All values in the table are calculated. They cover the gap between filled and empty levels and maximum atomic spin moment of 10 point defects in crystals that contain nitrogen and come from HSE06@PBE runs in GPAW 26.7.0. Relaxation of the structures had been done with PBE ahead of these runs.

```
crystal,crystal structure,defect,gap between filled and empty levels (eV),max. spin moment of an atom (μB)
InAlN2,P3m1,"N interstitial, cell of 37 atoms",1.2,0.22
Ga3InN4,P6_3mc,"In vacancy, cell of 31 atoms",1.0,0.26
Ba2Zr2N3F3,P-4m2,"F vacancy (4-fold site), cell of 29 atoms",1.4,0.12
Ca2NF,R-3m,"N vacancy, cell of 27 atoms",1.1,0.02
Al5GaN6,Cm,"Al interstitial, cell of 37 atoms",1.1,0.12
Ge3N4,I-43d,"Ge vacancy, cell of 27 atoms",1.2,0.26
Si5GeN8,Pm,"N interstitial, cell of 43 atoms",2.4,0.16
BN,–,"Si-doped, sheet, cell of 32 atoms",2.7,0.25
AlGaInN3,Pmm2,"In vacancy (site 2 of 2), cell of 23 atoms",0.8,0.25
LiSi2N3,Cmc2_1,"Sb-doped, cell of 36 atoms",1.3,0.15
```

The 3 crystals that contain indium have a mean maximum atomic spin moment of 0.24 μB, against 0.15 μB for the rest. In this table there is no clear relation between maximum atomic spin moment and gap between filled and empty levels.